The rows hold 16 crystals of space group C222. Their density and volume per atom are calculated values, obtained with PET-OMAD-S in UPET. Unlike the other values, mean atomic mass is taken directly from the formula.

\begin{tabular}{lrrr}
\hline
crystal & density (g/cm³) & volume per atom (Å³) & mean atomic mass (u) \\
\hline
Zr2HfTiO8 & 5.562 & 13.4 & 44.73 \\
Ti2CO6 & 2.498 & 15.0 & 22.64 \\
ZrTi2MoSi8 & 4.925 & 14.3 & 42.30 \\
Al2GaP3 & 2.946 & 20.4 & 36.10 \\
Y2FeCo3B4 & 6.543 & 11.5 & 45.37 \\
ZrTa2MoSi8 & 7.393 & 14.5 & 64.48 \\
Cd2HgTe3 & 6.505 & 34.4 & 134.70 \\
Ta2VSi6 & 7.798 & 13.8 & 64.59 \\
AuPdPb8 & 11.710 & 27.8 & 196.10 \\
ZrTaW2Si8 & 8.420 & 14.2 & 72.04 \\
Sc4GeSnTe8 & 5.709 & 28.9 & 99.43 \\
ZnPdPb8 & 10.996 & 27.6 & 182.94 \\
In6AsP5 & 4.916 & 25.9 & 76.56 \\
NbW2Si6 & 8.510 & 13.6 & 69.90 \\
Ti2WGe6 & 8.683 & 15.2 & 79.48 \\
Si2Ge3Pb & 5.512 & 24.2 & 80.21 \\
\hline
\end{tabular}

The largest volume per atom belongs to Cd2HgTe3 (34.4 Å³), and the smallest volume per atom to Y2FeCo3B4 (11.5 Å³). Where the mean atomic mass is higher, the volume per atom is mostly larger too. Compare NbW2Si6 with Al2GaP3. The mean atomic mass is 69.90 u for NbW2Si6 and 36.10 u for Al2GaP3. The volume per atom is 13.6 Å³ and 20.4 Å³. So NbW2Si6 has the higher mean atomic mass and yet the smaller volume per atom. The mean volume per atom is 26.5 Å³ for the 3 crystals that contain lead, and 18.1 Å³ for the rest.